Crystals of space group C222: transverse speed of sound, shear modulus and bulk modulus

The table lists the transverse speed of sound, shear modulus and bulk modulus of 6 crystals of space group C222, all calculated with PBEsol in Quantum ESPRESSO. Whether every one of these crystals can actually be made is not something these calculations can show. Some of them exist only on paper.

```
crystal    transverse speed of sound (km/s)  shear modulus (GPa)  bulk modulus (GPa)
B6SbAsP4                                5.7                137.1                 150
Ti2TaSi6                                4.9                141.1                 170
Al4GaInP6                               3.7                 44.1                  83
HfSi2GeO8                               3.5                 69.6                 208
Sc2TaNbO8                               3.0                 48.7                 175
Zr3HfO8                                 2.7                 40.5                 186
```

At 5.7 km/s, the transverse speed of sound of B6SbAsP4 is the highest in the set. That of Zr3HfO8, 2.7 km/s, is the lowest. In general, a higher shear modulus goes with a higher transverse speed of sound in this table. An exception is Ti2TaSi6 against B6SbAsP4: Ti2TaSi6 has the higher shear modulus of the two (141.1 GPa against 137.1 GPa), yet its transverse speed of sound of 4.9 km/s is lower than that of B6SbAsP4 (5.7 km/s). Of the entries, 3 contain oxygen, and their mean transverse speed of sound is 3.1 km/s, compared with 4.8 km/s for the remaining crystals.